**Table of gap between filled and empty levels and maximum atomic spin moment: point defects in crystals that contain nitrogen**

The table lists the gap between filled and empty levels and maximum atomic spin moment of 7 point defects in crystals that contain nitrogen, calculated with HSE06@PBE in GPAW. Each structure was first relaxed with rev-vdW-DF2.

```
crystal   crystal structure                                                                    defect  gap between filled and empty levels (eV)  max. spin moment of an atom (μB)
InB5N6                   Cm                                                                   5.56% C                                     1.423                              0.20
BSbN2                 P-3m1                                                 C-doped, cell of 32 atoms                                     1.420                              0.18
SnH4N2F2               C2/m                                              Sn vacancy, cell of 35 atoms                                     1.919                              0.31
AlBN2                    Cm                                                 C-doped, cell of 36 atoms                                     1.581                              0.21
BN                    P-6m2  B interstitial, −3% biaxial strain in the (0001) plane, cell of 37 atoms                                     1.895                              0.13
AlB3N4                   Pm                                                Hg-doped, cell of 32 atoms                                     1.084                              0.15
ReNCl4                   I4                                              Re vacancy, cell of 23 atoms                                     1.075                              0.25
```

The largest gap between filled and empty levels belongs to the Sn vacancy in SnH4N2F2 (1.919 eV), the smallest to the Re vacancy in ReNCl4 (1.075 eV). These data show no clear trend of maximum atomic spin moment with gap between filled and empty levels. With gap between filled and empty levels 1.919 eV for the Sn vacancy in SnH4N2F2 and 1.895 eV for the B interstitial in BN, the two are close, yet their maximum atomic spin moments differ clearly: 0.31 μB against 0.13 μB.